The table below lists the Young's modulus, density and bulk modulus of 9 crystals of four elements. All values were calculated with PET-OMat-S in UPET 0.3.1.

\begin{tabular}{lrrrr}
\hline
crystal & structure & Young's modulus (GPa) & density (g/cm³) & bulk modulus (GPa) \\
\hline
TiNbAl2Ru4 & R-3m & 252.2 & 8.57 & 213 \\
Fe2Cu2SbAs & P4mm & 101.0 & 8.09 & 93 \\
Ti3Nb2WN6 & Cmmm & 266.4 & 8.05 & 275 \\
NbWMoSi6 & I4mm & 350.9 & 7.13 & 193 \\
LaNdCrGa6 & F-43m & 75.8 & 6.97 & 68 \\
GaIn3BiAs3 & Amm2 & 49.7 & 5.73 & 42 \\
InBAsP & R3m & 105.6 & 4.83 & 73 \\
Al2GaAs2N & P3m1 & 85.0 & 4.12 & 75 \\
Na4PdPtC4 & P-3m1 & 59.0 & 3.94 & 49 \\
\hline
\end{tabular}

The density was highest for TiNbAl2Ru4, at 8.57 g/cm³, and lowest for Na4PdPtC4, at 3.94 g/cm³. The bulk modulus and the density tended to rise together: where the bulk modulus was higher, the density was usually higher as well. This did not hold for Al2GaAs2N and LaNdCrGa6. The bulk modulus of Al2GaAs2N, 75 GPa, exceeded that of LaNdCrGa6, 68 GPa, but the density of Al2GaAs2N was lower, at 4.12 g/cm³ against 6.97 g/cm³.

The calculations gave no indication of whether every crystal considered could be synthesized. Some were known only as hypothetical structures.